**A comparison of maximum atomic spin moment, formation energy and volume per atom across crystals that contain fluorine**

This table summarizes calculated values of maximum atomic spin moment, formation energy and volume per atom for 11 crystals that contain fluorine. Each value comes from PBE+U, as implemented in VASP 6.6.1.

```
crystal                max. spin moment of an atom (μB)  formation energy (eV/atom)  volume per atom (Å³)
Ba3Ni2O5F2 (I4/mmm)                                1.56                       -2.48                 15.06
KV3F10 (P6_3mc)                                    1.90                       -3.05                 16.59
K2VCrF10 (Pmc2_1)                                  2.02                       -3.02                 15.73
NaCr3F10 (Fdd2)                                    2.89                       -3.05                 13.78
K2LiCrF6 (Fm-3m)                                   2.90                       -3.16                 13.41
LiFeCuF4 (P4_122)                                  3.78                       -2.33                 13.23
CsRb2MnF6 (P-1)                                    3.83                       -2.96                 20.88
Cs3Mn2F9 (P6_3/mmc)                                3.96                       -2.89                 19.85
Fe3PF12 (I4/mmm)                                   4.39                       -2.67                 15.33
Rb3MnCo2F9 (P6_3/mmc)                              4.69                       -2.77                 15.85
HfMnInF7 (Cmcm)                                    4.70                       -3.39                 15.62
```

Knowing the maximum atomic spin moment of a crystal in this set says little about its volume per atom. Consider LiFeCuF4 and CsRb2MnF6: their maximum atomic spin moments nearly coincide (3.78 μB and 3.83 μB), whereas the volume per atom is 13.23 Å³ for the former and 20.88 Å³ for the latter. The mean volume per atom is 18.05 Å³ among the 4 crystals that contain manganese and 14.73 Å³ among the remaining ones. Of all entries, CsRb2MnF6 shows the largest volume per atom and LiFeCuF4 the smallest.

It should be kept in mind that such calculations say nothing about whether every one of these crystals can be synthesised. Some are known only on paper.